Density of states near the Fermi level and Fermi velocity for crystals of two elements

For 9 crystals of two elements, I calculated the density of states near the Fermi level and Fermi velocity with LDA (VWN), using FLEUR MaX-R8.1. The values are collected below. These values refer to structures relaxed beforehand with r2SCAN+D3(BJ). The mean atomic mass is not a result of the calculations. It follows directly from the formula.

```
crystal            mean atomic mass (u)  DOS within 0.2 eV of the Fermi level (states/eV per atom)  mean Fermi velocity (×10⁵ m/s)
TiS2 (R3m)                           37                                                      0.682                           1.518
TiS2 (CdI2 type)                     37                                                      0.184                           2.885
NbS2 (R3m)                           52                                                      0.940                           2.295
TiSe2 (R3m)                          69                                                      0.653                           1.801
TaS2 (CdI2 type)                     82                                                      0.528                           5.058
TiTe2 (R3m)                         101                                                      0.711                           2.283
AuF (I4/mmm)                        108                                                      1.001                           2.036
BiI (zinc blende)                   168                                                      1.177                           3.586
BiI (CsCl type)                     168                                                      0.853                           7.541
```

The density of states near the Fermi level and the mean atomic mass broadly rise together. Crystals with a higher density of states near the Fermi level mostly also have a higher mean atomic mass. An exception is TiS2 (R3m): its density of states near the Fermi level (0.682 states/eV per atom) is higher than that of TaS2 (0.528 states/eV per atom), yet its mean atomic mass (37 u) is lower than that of TaS2 (82 u). Likewise, NbS2 has a higher density of states near the Fermi level than TiTe2 (0.940 states/eV per atom compared with 0.711 states/eV per atom), while the mean atomic mass of NbS2, 52 u, is lower than the 101 u found for TiTe2. The 4 crystals that contain titanium have a mean density of states near the Fermi level of 0.557 states/eV per atom, against 0.900 states/eV per atom for the others.